## Density of states near the Fermi level and net spin moment per atom of crystals of three elements

These 10 crystals of three elements are listed with their density of states near the Fermi level and net spin moment per atom, which we calculated with PBEsol in GPAW 26.7.0. Mean atomic mass is read off the composition, so it is not a result of the runs.

```
crystal   structure  DOS within 0.2 eV of the Fermi level (states/eV per atom)  mean atomic mass (u)  net moment per atom (μB)
TiNi2W       P4/mmm                                                        0.9                  87.3                      0.00
NbMnN        I4_1md                                                        0.6                  54.0                      0.00
K2RhF6        P-3m1                                                        0.8                  32.8                      0.11
Fe3SO6           R3                                                        0.7                  29.6                      0.40
CoCuAg2        Pmm2                                                        1.0                  84.6                      0.40
CoCuPd        P-3m1                                                        0.9                  76.3                      0.63
CdCoO2         P3m1                                                        0.8                  50.8                      0.76
CoNi2Pt        Pmm2                                                        1.3                  92.8                      0.88
Co3NiIr2       C2/m                                                        1.3                 103.3                      0.90
MnCoS2         R-3m                                                        0.7                  44.5                      1.10
```

Crystals with a higher density of states near the Fermi level tend to have a higher mean atomic mass as well, though not in every case. Take K2RhF6 and NbMnN: the density of states near the Fermi level is higher for K2RhF6 (0.8 states/eV per atom against 0.6 states/eV per atom), but the mean atomic mass is lower (32.8 u against 54.0 u). The mean density of states near the Fermi level is 1.2 states/eV per atom for the 3 crystals that contain nickel and 0.8 states/eV per atom for all the others.